Below are 8 crystals that contain nitrogen. The columns give their minimum direct gaps. These values come from DSH calculations in VASP 6.6.1. All structures had been relaxed with HSE06 before this step. Mean atomic mass is taken from the formula. It is not part of the computed results.

```
crystal	minimum direct gap (eV)	mean atomic mass (u)
AlBN2 (R3m)	6.141	16.45
ScBN2 (R3m)	4.314	20.95
GaBN2 (R3m)	5.316	27.14
InBN2 (R3m)	2.076	38.41
InAlN2 (P3m1)	2.413	42.45
Ga3PN2 (Cmc2_1)	3.103	44.69
Ga3AsN2 (Cmc2_1)	2.472	52.02
BaZrN2 (P4/nmm)	2.360	64.14
```

The largest minimum direct gap belongs to AlBN2, with 6.141 eV. The smallest belongs to InBN2, with 2.076 eV. The minimum direct gap mostly falls as the mean atomic mass grows. A few crystals may break this pattern. Ga3AsN2 and InBN2 go against this tendency. Ga3AsN2 has the higher mean atomic mass, 52.02 u against 38.41 u. Yet its minimum direct gap is larger, 2.472 eV against 2.076 eV.